Table of band gap and formation energy for crystals of space group R3 that contain oxygen

Below are calculated values of the band gap and formation energy for 9 crystals of space group R3 that contain oxygen. The method is PBE, and the program is GPAW. The mean atomic mass is not a result of the calculations. It follows from the formula.

```
crystal    mean atomic mass (u)  band gap (eV)  formation energy (eV/atom)
Pt3TeO6                      81           0.00                      -0.202
ZnCuSn2O6                    46           0.00                      -1.279
ScRuBi2O6                    66           0.00                      -1.591
ZrMn2SnO6                    42           1.11                      -2.001
HfMn2SnO6                    50           1.03                      -2.007
HfZn2SnO6                    52           2.54                      -2.042
Sc3BiO6                      44           3.08                      -2.903
BaHfAl2O6                    47           4.32                      -2.910
Sc3InO6                      35           3.85                      -3.011
```

Most crystals with a larger band gap have a lower formation energy. The rule is not strict. ZrMn2SnO6 does not fit the pattern when set beside HfMn2SnO6. Its band gap is larger (1.11 eV against 1.03 eV). Its formation energy is higher (-2.001 eV/atom against -2.007 eV/atom).